### Crystals of space group P3m1 that contain sulfur compared by elastic constant C13, lattice parameter a and Young's modulus

For 13 crystals of space group P3m1 that contain sulfur, the elastic constant C13, lattice parameter a and Young's modulus were calculated in SIESTA 5.4.2 at the LDA level and are listed below.

| crystal | C13 (GPa) | a (Å) | Young's modulus (GPa) |
|---|---|---|---|
| WSeS | 41.36 | 3.196 | 90.48 |
| Ga2CS | 33.06 | 3.446 | 149.40 |
| PtSeS | 54.87 | 3.651 | 122.06 |
| Al4Se3S | 11.74 | 3.668 | 48.23 |
| HfSnSe3S | 19.17 | 3.707 | 69.40 |
| LiAlS2 | 27.66 | 3.735 | 50.33 |
| LiGaS2 | 26.35 | 3.753 | 50.80 |
| LiInS2 | 23.78 | 3.955 | 41.54 |
| In4Se3S | 18.05 | 3.958 | 43.56 |
| In4TeSeS2 | 22.09 | 4.000 | 47.51 |
| CdHgS2 | 61.16 | 4.120 | 45.47 |
| Cd3TeS2 | 49.17 | 4.194 | 40.89 |
| Hg2TeS | 44.69 | 4.337 | 30.24 |

Young's modulus ranges from 30.24 GPa for Hg2TeS up to 149.40 GPa for Ga2CS. By and large, lattice parameter a decreases as Young's modulus increases across these crystals. One exception: LiGaS2 has the higher Young's modulus (50.80 GPa against 48.23 GPa for Al4Se3S), yet its lattice parameter a (3.753 Å) is larger than that of Al4Se3S (3.668 Å). Each step in LiAlS2 50.33 GPa, LiGaS2 50.80 GPa, LiInS2 41.54 GPa swaps one element for a heavier member of the same group, and Young's modulus follows no single direction.